We calculated the density of states near the Fermi level, density, mean nearest-neighbour distance and Fermi velocity of 11 elemental crystals with r2SCAN-L in VASP. The results are collected in the table below.

```json
[
  {"crystal": "Ir", "structure": "fcc", "DOS within 0.2 eV of the Fermi level (states/eV per atom)": 1.0, "density (g/cm³)": 21.952, "mean nearest-neighbour distance (Å)": 2.740, "mean Fermi velocity (×10⁵ m/s)": 7.54},
  {"crystal": "Ir", "structure": "P4_2/mnm", "DOS within 0.2 eV of the Fermi level (states/eV per atom)": 1.2, "density (g/cm³)": 21.602, "mean nearest-neighbour distance (Å)": 2.678, "mean Fermi velocity (×10⁵ m/s)": 3.53},
  {"crystal": "Rh", "structure": "fcc", "DOS within 0.2 eV of the Fermi level (states/eV per atom)": 1.4, "density (g/cm³)": 12.182, "mean nearest-neighbour distance (Å)": 2.707, "mean Fermi velocity (×10⁵ m/s)": 5.79},
  {"crystal": "Ru", "structure": "fcc", "DOS within 0.2 eV of the Fermi level (states/eV per atom)": 1.1, "density (g/cm³)": 12.139, "mean nearest-neighbour distance (Å)": 2.694, "mean Fermi velocity (×10⁵ m/s)": 6.70},
  {"crystal": "Ru", "structure": "Fmm2", "DOS within 0.2 eV of the Fermi level (states/eV per atom)": 0.8, "density (g/cm³)": 12.053, "mean nearest-neighbour distance (Å)": 2.605, "mean Fermi velocity (×10⁵ m/s)": 5.55},
  {"crystal": "Ru", "structure": "bcc", "DOS within 0.2 eV of the Fermi level (states/eV per atom)": 2.1, "density (g/cm³)": 11.802, "mean nearest-neighbour distance (Å)": 2.644, "mean Fermi velocity (×10⁵ m/s)": 3.51},
  {"crystal": "Rh", "structure": "bcc", "DOS within 0.2 eV of the Fermi level (states/eV per atom)": 1.8, "density (g/cm³)": 11.771, "mean nearest-neighbour distance (Å)": 2.662, "mean Fermi velocity (×10⁵ m/s)": 3.70},
  {"crystal": "Ag", "structure": "bcc", "DOS within 0.2 eV of the Fermi level (states/eV per atom)": 0.3, "density (g/cm³)": 10.033, "mean nearest-neighbour distance (Å)": 2.852, "mean Fermi velocity (×10⁵ m/s)": 14.03},
  {"crystal": "Sn", "structure": "I4_1/amd", "DOS within 0.2 eV of the Fermi level (states/eV per atom)": 0.5, "density (g/cm³)": 7.012, "mean nearest-neighbour distance (Å)": 3.059, "mean Fermi velocity (×10⁵ m/s)": 12.20},
  {"crystal": "Ti", "structure": "hcp", "DOS within 0.2 eV of the Fermi level (states/eV per atom)": 1.1, "density (g/cm³)": 4.605, "mean nearest-neighbour distance (Å)": 2.874, "mean Fermi velocity (×10⁵ m/s)": 2.70},
  {"crystal": "Li", "structure": "R-3m", "DOS within 0.2 eV of the Fermi level (states/eV per atom)": 0.5, "density (g/cm³)": 0.590, "mean nearest-neighbour distance (Å)": 2.995, "mean Fermi velocity (×10⁵ m/s)": 7.84}
]
```

Crystals with a higher density of states near the Fermi level mostly have a lower Fermi velocity. This is a tendency, not a strict rule. Rh (bcc) and Ti do not follow this tendency. Rh (bcc) has the higher density of states near the Fermi level (1.8 states/eV per atom against 1.1 states/eV per atom), but its Fermi velocity is higher (3.70 ×10⁵ m/s against 2.70 ×10⁵ m/s). Among these crystals, the Fermi velocity ranges from 2.70 ×10⁵ m/s for Ti to 14.03 ×10⁵ m/s for Ag.